# Calculated values of density and volume per atom for a set of crystals of space group Pm-3m

This table collects 8 crystals of space group Pm-3m. Their density and volume per atom were calculated with VASP at the r2SCAN level. The mean atomic mass column needs no calculation of its own, since the formula fixes it.

| crystal | density (g/cm³) | volume per atom (Å³) | mean atomic mass (u) |
|---|---|---|---|
| Na3SF | 1.5 | 27.3 | 24.0 |
| Na3HSe | 2.7 | 18.1 | 29.8 |
| Ba | 3.8 | 60.5 | 137.3 |
| Ge | 6.3 | 19.2 | 72.6 |
| Sb | 6.8 | 29.7 | 121.8 |
| Sn | 6.9 | 28.5 | 118.7 |
| LaRh3C | 10.1 | 15.2 | 91.9 |
| Ir | 19.1 | 16.7 | 192.2 |

Among the crystals in the table, Ir has the highest density at 19.1 g/cm³, and Na3SF has the lowest at 1.5 g/cm³. As a rule of thumb for this set, the higher the mean atomic mass, the higher the density, with some exceptions. The trend does not hold for Ba and LaRh3C. Ba has a higher mean atomic mass than LaRh3C (137.3 u and 91.9 u). Its density of 3.8 g/cm³ is still lower than the 10.1 g/cm³ of LaRh3C. The density of Ba is lower than that of LaRh3C even though its atoms are heavier. The reason is the volume per atom, which is 60.5 Å³ for Ba and 15.2 Å³ for LaRh3C.